Below you'll find band gaps for 9 crystals of space group P3m1 that contain selenium. These are calculated values. I used PySCF with LDA. The structures were relaxed first, with r2SCAN+rVV10. These calculations used them as they were. The mean atomic mass column comes straight from the formula, not from the calculations.

\begin{tabular}{lrr}
\hline
crystal & band gap (eV) & mean atomic mass (u) \\
\hline
GeSe & 0.00 & 75.8 \\
ScGeBi3Se7 & 0.63 & 108.1 \\
Hf2Te3Se & 0.00 & 136.5 \\
Sn2Te3Se & 0.00 & 116.5 \\
Mo4Te7Se & 0.40 & 113.0 \\
Mo2Te2SeS & 0.19 & 93.0 \\
W2Te3Se & 0.71 & 138.2 \\
Pt3Te2Se2S2 & 0.00 & 118.1 \\
Mo2Te3Se & 0.59 & 108.9 \\
\hline
\end{tabular}

The mean atomic mass is almost equal for Hf2Te3Se (136.5 u) and W2Te3Se (138.2 u). The band gap is not. It is 0.00 eV for Hf2Te3Se and 0.71 eV for W2Te3Se. Mean atomic mass and band gap don't seem related here. Neither one tells you much about the other. Measured band gaps are usually larger than those from LDA.